For 18 crystals that contain cobalt, the density and mean nearest-neighbour distance were calculated with PET-OMat-S, using UPET. The values are collected below. The mean atomic mass is not a calculated result. It follows directly from the formula.

| crystal | density (g/cm³) | mean nearest-neighbour distance (Å) | mean atomic mass (u) |
|---|---|---|---|
| CoNiPd2O4 (C2/m) | 7.48 | 1.938 | 49.31 |
| Li4Co3NiO8 (R-3m) | 4.90 | 1.977 | 24.45 |
| CoNi2WO6 (R3) | 7.02 | 1.982 | 45.62 |
| CoNiP (P-62m) | 7.62 | 2.214 | 49.53 |
| Hf3Co4Ni2Si6 (C2/m) | 8.73 | 2.364 | 70.47 |
| Co2Pd (P6_3/mmc) | 9.67 | 2.457 | 74.76 |
| AlCo2Cu (P4/mmm) | 7.56 | 2.457 | 52.10 |
| Co4Ni3Cu (P-4m2) | 9.03 | 2.463 | 59.42 |
| Ta3AlCo8 (C2/m) | 11.70 | 2.487 | 86.77 |
| FeCo2Ni (P2/m) | 8.75 | 2.493 | 58.10 |
| VCo3 (I4/mmm) | 8.54 | 2.496 | 56.94 |
| Nb2GaCo3 (P6_3/mmc) | 8.97 | 2.500 | 72.06 |
| Fe2CoRh (P4/mmm) | 9.04 | 2.508 | 68.38 |
| Al2CoRh (P4/mmm) | 7.12 | 2.517 | 53.95 |
| Co6PtRh4Ir (P1) | 12.41 | 2.551 | 96.04 |
| AlCoCu2 (R-3m) | 7.14 | 2.555 | 53.25 |
| CoPd (P4/mmm) | 10.31 | 2.656 | 82.68 |
| Zr2Co2BiSb (P-4m2) | 8.95 | 2.662 | 105.18 |

Of the crystals in the table, Zr2Co2BiSb has the largest mean nearest-neighbour distance, 2.662 Å, and CoNiPd2O4 the smallest, 1.938 Å. As a tendency, the crystals with the larger mean nearest-neighbour distances are also those with the higher mean atomic masses, with some exceptions. Compare AlCoCu2 and Co2Pd: the mean nearest-neighbour distance is 2.555 Å for AlCoCu2 and 2.457 Å for Co2Pd, while the mean atomic mass is 53.25 u and 74.76 u. So here the larger mean nearest-neighbour distance goes with the lower mean atomic mass.